Band gaps of crystals of space group P6_3mc that contain sulfur

The table lists the band gaps of 7 crystals of space group P6_3mc that contain sulfur, calculated with optB86b-vdW in VASP 6.6.1. We take the crystal structures from an earlier relaxation with r2SCAN+D3(BJ). The mean atomic mass is not a result of the calculations but follows from the formula.

| crystal | mean atomic mass (u) | band gap (eV) |
|---|---|---|
| SnS2 | 60.9 | 1.2 |
| HfS2 | 80.9 | 1.1 |
| ZrS2 | 51.8 | 1.0 |
| ZrSeS | 67.4 | 0.7 |
| TiSeS | 53.0 | 0.0 |
| NiS2 | 40.9 | 0.0 |
| TiS2 | 37.3 | 0.0 |

A higher mean atomic mass tends to go with a larger band gap. HfS2 breaks the pattern relative to SnS2. Its mean atomic mass is higher (80.9 u against 60.9 u), and still its band gap is smaller (1.1 eV against 1.2 eV). TiS2 0.0 eV, ZrS2 1.0 eV, HfS2 1.1 eV: each step moves one element down its group, and each step raises the band gap.